## The degree of spin polarisation near the Fermi level, maximum atomic spin moment and density of states near the Fermi level of crystals that contain oxygen from calculation

We start with 10 crystals that contain oxygen. Their degree of spin polarisation near the Fermi level, maximum atomic spin moment and density of states near the Fermi level were calculated with revPBE in Quantum ESPRESSO 7.5, and the table shows the results. The structures themselves come from an earlier relaxation with PBEsol, not from the method used for the properties.

| crystal | degree of spin polarisation (%) | max. spin moment of an atom (μB) | DOS within 0.2 eV of the Fermi level (states/eV per atom) |
|---|---|---|---|
| VO2 (rutile) | 95.04 | 0.827 | 0.5 |
| SrMn2O3 (Cmmm) | 34.52 | 2.855 | 0.4 |
| Sr2CrAgO4 (P4/mmm) | 77.03 | 2.817 | 0.2 |
| CdFeO2 (P4/mmm) | 64.48 | 2.669 | 0.5 |
| BiFeO3 (R3m) | 57.06 | 2.712 | 0.5 |
| Sr2CrCuO4 (P4/mmm) | 72.65 | 2.612 | 0.3 |
| CaFeO2 (P4/mmm) | 58.11 | 2.514 | 0.4 |
| Ba2CaOsO6 (Fm-3m) | 87.62 | 0.832 | 0.5 |
| Fe2O3 (R-3c) | 98.89 | 0.870 | 0.8 |
| CaCoO3 (cubic perovskite) | 76.42 | 1.787 | 0.7 |

Of all the crystals in the table, SrMn2O3 has the largest maximum atomic spin moment, at 2.855 μB, and VO2 the smallest maximum atomic spin moment, at 0.827 μB. As a rule, though not without exceptions, the crystals whose degree of spin polarisation near the Fermi level is higher have a smaller maximum atomic spin moment. One exception is worth pointing out: Sr2CrAgO4 has a higher degree of spin polarisation near the Fermi level than CaFeO2 (77.03 % against 58.11 %), but its maximum atomic spin moment is larger, 2.817 μB compared with 2.514 μB.